# Calculated density of states near the Fermi level, density and mean nearest-neighbour distance for crystals that contain silver

Below are density of states near the Fermi level, density and mean nearest-neighbour distance for 9 crystals that contain silver. Every value comes from r2SCAN calculations done in VASP 6.6.1.

```
crystal	structure	DOS within 0.2 eV of the Fermi level (states/eV per atom)	density (g/cm³)	mean nearest-neighbour distance (Å)
NiCu4AgBi2	Pm	0.37	10.525	2.521
AgAuPd4Sn4	Pm	0.33	10.240	2.707
Co2Cu2Ag	R-3m	0.51	9.378	2.504
CuAg2Sb	Pmn2_1	0.22	9.250	2.810
AgSn2Pb2	Ccc2	0.52	9.150	2.941
In2CuAg	Pmm2	0.29	8.617	2.823
MgAg2Pb	P6_3/mmc	0.22	8.285	2.830
YAg	CsCl type	0.59	6.860	3.139
AlAg	Cmmm	0.25	6.688	2.715
```

- The highest density in the table belongs to NiCu4AgBi2 (10.525 g/cm³), the lowest density to AlAg (6.688 g/cm³).
- There is a general tendency for a higher density to come with a smaller mean nearest-neighbour distance.
- An exception is AgSn2Pb2 against AlAg. Its density is higher (9.150 g/cm³ against 6.688 g/cm³), yet its mean nearest-neighbour distance is larger (2.941 Å against 2.715 Å).
- Averaged over the 4 crystals that contain copper, the density is 9.443 g/cm³. The remaining crystals average 8.245 g/cm³.